For 8 crystals that contain aluminium, the band gap, effective hole mass and effective electron mass were calculated with r2SCAN, using VASP 6.6.1. The table collects the results. All calculations start from structures that had been relaxed with PBE+D3(BJ).

| crystal | structure | band gap (eV) | hole mass (mₑ) | electron mass (mₑ) |
|---|---|---|---|---|
| AlGa2InTe4 | P3m1 | 0.49 | 0.252 | 0.287 |
| AlSbTeSe2 | R3m | 0.45 | 0.291 | 0.245 |
| Al4SeS3 | P-3m1 | 1.58 | 0.576 | 0.525 |
| Al4SeS3 | P-6m2 | 1.58 | 0.580 | 0.528 |
| AlGa2InS4 | P3m1 | 1.30 | 0.624 | 0.693 |
| MgAl2SiO6 | P-3m1 | 2.07 | 1.313 | 0.470 |
| Al3B5N8 | Imm2 | 2.05 | 1.414 | 0.581 |
| AlCl3 | C2/m | 5.82 | 1.568 | 1.002 |

There is a tendency for the band gap to be larger in crystals whose effective hole mass is larger. The tendency does not hold for AlGa2InS4 and Al4SeS3 (P-3m1). The effective hole mass of AlGa2InS4 is larger (0.624 mₑ against 0.576 mₑ), but its band gap is smaller (1.30 eV against 1.58 eV). AlCl3 has the largest band gap in the table, 5.82 eV, and AlSbTeSe2 has the smallest, at 0.45 eV.